Memo on mean nearest-neighbour distance and density of states near the Fermi level of crystals that contain boron

The mean nearest-neighbour distance and density of states near the Fermi level of 16 crystals that contain boron are tabulated below. I obtained them from calculations with r2SCAN, carried out in VASP.

| crystal | structure | mean nearest-neighbour distance (Å) | DOS within 0.2 eV of the Fermi level (states/eV per atom) |
|---|---|---|---|
| InCu2BO4 | I-4 | 1.7120 | 0.5 |
| VBC2 | P3m1 | 1.7633 | 0.3 |
| Al3B2As2N3 | R3m | 1.8261 | 0.1 |
| GaBSbN | P3m1 | 1.8642 | 0.1 |
| NiB | NiAs type | 1.9238 | 0.5 |
| CoNiB2 | P2_1/m | 1.9332 | 0.4 |
| ReB2 | Pmmn | 1.9407 | 0.3 |
| NiB | Pnma | 1.9459 | 0.4 |
| TiB2 | P6/mmm | 1.9579 | 0.1 |
| LiB | NiAs type | 1.9954 | 0.2 |
| TiVB2 | Amm2 | 2.0406 | 0.4 |
| GaCdB4 | Pmmm | 2.0482 | 0.2 |
| InB2Bi2As | Cm | 2.2904 | 0.3 |
| InBBiAs | R3m | 2.2999 | 0.0 |
| Hf4BC3 | Pm-3m | 2.3378 | 0.3 |
| Zr2BC | P4/mmm | 2.3999 | 0.3 |

The mean nearest-neighbour distance ranges from 1.7120 Å for InCu2BO4 to 2.3999 Å for Zr2BC. There is no consistent pattern linking mean nearest-neighbour distance to density of states near the Fermi level among these entries. Calculations of this kind cannot tell me whether every crystal here can be made, and some are known only on paper.